## Calculated formation energy and band gap of crystals of space group P1

For 14 crystals of space group P1, the formation energy and band gap given below were obtained from PBEsol calculations carried out in GPAW 26.7.0.

```
crystal        formation energy (eV/atom)  band gap (eV)
Si6Ge5C                             0.124          0.000
Te5Se                              -0.004          0.000
ZnCu2GeTe2Se2                      -0.238          0.000
ZnCu2SnTe3S                        -0.242          0.000
GeSnTeS3                           -0.247          1.240
Ge6Se7S5                           -0.277          1.684
HfW3Se8                            -0.309          0.000
Al5SbAs2P2                         -0.405          1.148
ZnHgSnSeS3                         -0.430          1.025
ZrHfV2S8                           -1.083          0.000
Cs4ZrHfI7Br5                       -1.633          1.797
Mg3Zn2CdO6                         -1.975          1.588
Na2CaZrO4                          -2.697          3.411
ZrTi2Si3O12                        -2.910          4.147
```

Si6Ge5C and ZrTi2Si3O12 mark the two ends of the formation energy range, at 0.124 eV/atom and -2.910 eV/atom respectively. A higher formation energy is, for most entries, accompanied by a smaller band gap. This does not apply to every pair. GeSnTeS3 has a higher formation energy than ZrHfV2S8 (-0.247 eV/atom and -1.083 eV/atom) and nevertheless a larger band gap (1.240 eV and 0.000 eV). Separating the 3 crystals that contain oxygen from the others gives mean formation energies of -2.527 eV/atom and -0.431 eV/atom, respectively.

Calculations of this kind do not show whether all of these crystals can be made, and some of them exist only on paper.